### Notes on mean nearest-neighbour distance, density, effective electron mass and minimum direct gap in crystals that contain gold

Below are 7 crystals that contain gold with their mean nearest-neighbour distance, density, effective electron mass and minimum direct gap. All values were calculated in VASP at the r2SCAN level.

```
crystal        structure  mean nearest-neighbour distance (Å)  density (g/cm³)  electron mass (mₑ)  minimum direct gap (eV)
Cu5Au3O4              C2                                1.897            9.230               1.140                      0.5
Al4AgAu3O8          Imm2                                1.961            8.742               0.601                      1.0
K2ScAuCl6          Fm-3m                                2.736            3.214               0.511                      2.7
LaInAu2O4           C2/m                                2.081            8.612               0.448                      1.8
ZrAlAu      half-Heusler                                2.724            8.412               0.402                      0.7
KAuH2S2               Pm                                1.779            4.205               0.257                      1.7
La3Au3As4          I-43d                                2.823            9.146               0.196                      0.8
```

The largest minimum direct gap in the table is that of K2ScAuCl6 (2.7 eV), the smallest that of Cu5Au3O4 (0.5 eV). There is a general tendency here for a higher density to go with a smaller minimum direct gap. Against the trend, Al4AgAu3O8 has a minimum direct gap of 1.0 eV, larger than the 0.7 eV of ZrAlAu, even though its density of 8.742 g/cm³ is higher than the 8.412 g/cm³ of ZrAlAu.